# Results for crystals of three elements: Young's modulus, volume per atom and band gap

The following table holds Young's modulus, volume per atom and band gap of 15 crystals of three elements, as computed with LDA in VASP.

| crystal | Young's modulus (GPa) | volume per atom (Å³) | band gap (eV) |
|---|---|---|---|
| CuAgBr2 (P-4m2) | 20.1 | 23.9 | 0.32 |
| AlInO3 (C2/m) | 135.0 | 10.6 | 2.26 |
| Al2AsP (Pmn2_1) | 112.0 | 21.3 | 1.23 |
| CuSbBr4 (P2/m) | 28.1 | 26.2 | 0.74 |
| MgHgSe2 (P-4m2) | 40.9 | 26.7 | 0.55 |
| AlOs2Mo (Heusler) | 328.4 | 14.0 | 0.00 |
| Mg3TeS2 (P3m1) | 42.8 | 25.1 | 1.20 |
| Mg3Zn2O5 (C2/m) | 271.9 | 9.2 | 2.77 |
| FeNiS4 (P2/m) | 216.8 | 13.5 | 0.00 |
| TaAl2Ni (I-4m2) | 144.3 | 14.1 | 0.00 |
| PbClF (P4/nmm) | 64.1 | 19.0 | 3.20 |
| In4As3P (P-43m) | 73.8 | 26.8 | 0.00 |
| TaAlO4 (I-4m2) | 198.0 | 11.3 | 2.23 |
| RhRu3N (Pm-3m) | 426.2 | 12.1 | 0.00 |
| InCuO2 (P6_3/mmc) | 106.7 | 13.3 | 0.52 |

For the Young's modulus, RhRu3N leads the table with 426.2 GPa, and CuAgBr2 comes last with 20.1 GPa. We see a general tendency for a higher Young's modulus to go with a smaller volume per atom. Not every pair follows the pattern. For AlOs2Mo and AlInO3, the Young's moduli are 328.4 GPa and 135.0 GPa, so AlOs2Mo has the higher Young's modulus, yet the volumes per atom are 14.0 Å³ and 10.6 Å³, and the volume per atom of AlOs2Mo is the larger one. Averaged over the 3 crystals that contain copper, the Young's modulus is 51.6 GPa, against 171.2 GPa for the rest.